For 9 crystals of space group I-42d, the lattice parameter c and elastic constant C11 were calculated with r2SCAN using GPAW 26.7.0, and the results are given below. The mean atomic mass in the table is not a calculated result but follows directly from the formula.

```
crystal   c (Å)  C11 (GPa)  mean atomic mass (u)
ZnGeP2   10.735     136.97                  50.0
AlAuTe2  12.239      73.91                 119.8
MgGeP2   10.627     112.45                  39.7
GaAlAs2  11.368     117.67                  61.6
CdGeP2   10.846     113.38                  61.7
CdSnSb2  12.952      60.70                 118.7
CdSnAs2  12.019      78.04                  95.2
GaAgTe2  12.110      63.42                 108.2
CdSnP2   11.588      93.29                  73.3
```

The elastic constant C11 of ZnGeP2, 136.97 GPa, is the highest value in the table, and that of CdSnSb2, 60.70 GPa, is the lowest. As a tendency, the elastic constant C11 decreases as the lattice parameter c increases, so crystals with a larger lattice parameter c mostly show a lower elastic constant C11. An exception is GaAlAs2, whose lattice parameter c of 11.368 Å is larger than that of MgGeP2 (10.627 Å), while its elastic constant C11, 117.67 GPa, is higher than that of MgGeP2, 112.45 GPa. Each step down the group in the series CdSnP2 93.29 GPa, CdSnAs2 78.04 GPa, CdSnSb2 60.70 GPa leads to a lower elastic constant C11.